### Table of maximum shift of a host atom, outward shift of the neighbours and defect formation energy for point defects in crystals that contain silicon

The table lists the maximum shift of a host atom, outward shift of the neighbours and defect formation energy of 8 point defects in crystals that contain silicon, calculated with MACE-MPA-0 in MACE 0.3.16.

```
crystal    crystal structure                                                defect  max. shift of a host atom (Å)  mean outward shift of neighbours (Å)  defect formation energy (eV)
SiSnC                   P3m1            C vacancy (next to 1 Si), cell of 23 atoms                            0.4                                 -0.36                         0.240
Pt2SiGe                 P4mm                   Pt-on-Ge antisite, cell of 32 atoms                            0.2                                  0.10                         0.817
Mg4SiGeO8               P3m1             O vacancy (site 4 of 4), cell of 27 atoms                            0.3                                 -0.29                         4.513
Si2Pb3C                I-4m2           Pb vacancy (next to 4 Si), cell of 29 atoms                            1.2                                 -1.16                         0.483
Si3Ge3N8                Imm2     Si-on-Ge antisite (4-fold site), cell of 28 atoms                            0.1                                 -0.07                        -2.012
Si4Ge7Sn                P3m1     Si-on-Ge antisite (site 4 of 7), cell of 48 atoms                            0.1                                 -0.05                         0.072
Co2NiSi6              I4/mmm                   Si-on-Co antisite, cell of 45 atoms                            0.1                                  0.11                         3.075
Si2Ge                   P3m1  Si vacancy (next to 1 Ge and 3 Si), cell of 23 atoms                            0.5                                 -0.24                         2.574
```

The outward shift of the neighbours was largest for the Si-on-Co antisite in Co2NiSi6 (0.11 Å) and smallest for the Pb vacancy in Si2Pb3C (-1.16 Å). On the whole, the maximum shift of a host atom and the outward shift of the neighbours moved in opposite directions: crystals whose maximum shift of a host atom was larger mostly had a smaller outward shift of the neighbours. Compared with the Si-on-Ge antisite in Si3Ge3N8, the Pt-on-Ge antisite in Pt2SiGe had a larger maximum shift of a host atom (0.2 Å against 0.1 Å) but a larger outward shift of the neighbours (0.10 Å against -0.07 Å), contrary to the trend. The 5 crystals that contain germanium had a mean outward shift of the neighbours of -0.11 Å, compared with -0.47 Å for the remainder.

All defects were neutral, and their energies refer to atoms exchanged with the pure elements.